## Films with (010) faces that contain nitrogen: electron affinity, ionisation energy and minimum direct gap

In this example we look at 6 films with (010) faces that contain nitrogen. For each of them the table gives the electron affinity, ionisation energy and minimum direct gap, all calculated with r2SCAN+rVV10 using VASP 6.6.1. The geometry of each crystal was taken from a previous relaxation, which used r2SCAN as its method.

| crystal | crystal structure | film | electron affinity (eV) | ionisation energy (eV) | minimum direct gap (eV) |
|---|---|---|---|---|---|
| KCSN(010) | Pbcm | 16.4 Å | 1.611 | 6.2 | 4.7 |
| MgCd2C3N6(010) | C2/m | 15.5 Å | 2.507 | 5.1 | 2.7 |
| YScInN3(010) | Imm2 | 9.4 Å | 2.377 | 4.0 | 1.8 |
| GeSnN2(010) | Ima2 | 11.5 Å | 3.738 | 4.5 | 1.3 |
| Sc4InN5(010) | Immm | 9.0 Å | 2.946 | 4.1 | 1.2 |
| Mg2TaN3(010) | C2/m | 13.9 Å | 4.173 | 4.7 | 0.5 |

As a rule of thumb for this table, a larger electron affinity mostly comes with a smaller minimum direct gap, even if not every pair of crystals follows it. An exception can be found in MgCd2C3N6(010) and YScInN3(010). With 2.507 eV, MgCd2C3N6(010) has a larger electron affinity than YScInN3(010) with 2.377 eV, yet its minimum direct gap (2.7 eV) is larger than the minimum direct gap of YScInN3(010) (1.8 eV). If we sort the table by minimum direct gap, KCSN(010) comes out on top with 4.7 eV, and Mg2TaN3(010) sits at the bottom with 0.5 eV.